## Band gap, lattice parameter a and formation energy of selected crystals of space group P31m

The band gap, lattice parameter a and formation energy of 8 crystals of space group P31m were determined by r2SCAN+D3(BJ) calculations in VASP and are presented below.

```
crystal	band gap (eV)	a (Å)	formation energy (eV/atom)
Mg6TeSe5	3.269	7.36	-1.389
Mg6Te5Se	3.074	7.77	-1.100
Ga5InSe9	0.000	6.49	-0.540
Al3Ga3Sb2As3P	1.237	7.04	-0.412
PtBi2	0.000	6.60	-0.219
SiGeBi2Te6	0.786	7.32	-0.202
PtPb2	0.000	6.58	-0.195
Ge2SnPb3P6	0.595	6.69	0.063
```

The lattice parameter a generally follows the band gap, being larger in crystals whose band gap is larger. One departure from the trend concerns Mg6TeSe5 and Mg6Te5Se: the band gap of Mg6TeSe5 is larger (3.269 eV versus 3.074 eV), yet its lattice parameter a (7.36 Å) is smaller than that of Mg6Te5Se (7.77 Å). The lattice parameter a ranges from 6.49 Å for Ga5InSe9 to 7.77 Å for Mg6Te5Se. For the 3 entries that contain tellurium, the mean lattice parameter a amounts to 7.48 Å, as against 6.68 Å for the rest.